Calculations with LDA, run in SIESTA, supply the mean nearest-neighbour distance and density of the 12 crystals of space group Imm2 that contain carbon in the table. The mean atomic mass does not come from the calculations but follows directly from the formula.

| crystal | mean nearest-neighbour distance (Å) | density (g/cm³) | mean atomic mass (u) |
|---|---|---|---|
| Ta4NbWC2N4 | 2.0621 | 13.42 | 90 |
| TaNbCN | 2.2128 | 11.54 | 75 |
| GeSn2C2 | 2.1128 | 6.56 | 67 |
| GeSn4C | 2.4803 | 6.07 | 93 |
| Ge5C | 2.1514 | 5.61 | 63 |
| Si4Ge2PbC3 | 2.0360 | 5.24 | 50 |
| GeC | 1.8339 | 5.17 | 42 |
| Si2GeSnC2 | 2.0382 | 5.14 | 45 |
| Si4GeSnC4 | 1.9735 | 4.60 | 35 |
| Si5GeC4 | 1.9352 | 3.69 | 26 |
| Si4GeC | 2.1697 | 3.25 | 33 |
| Si3C2 | 1.9318 | 3.09 | 22 |

Crystals with a higher mean atomic mass tend to have a larger mean nearest-neighbour distance as well. One exception involves Si4Ge2PbC3 and Si4GeC. Although Si4Ge2PbC3 has the higher mean atomic mass, with 50 u against 33 u, its mean nearest-neighbour distance of 2.0360 Å is smaller than that of Si4GeC, 2.1697 Å. GeC has the smallest mean nearest-neighbour distance of the set and GeSn4C the largest, with 1.8339 Å and 2.4803 Å.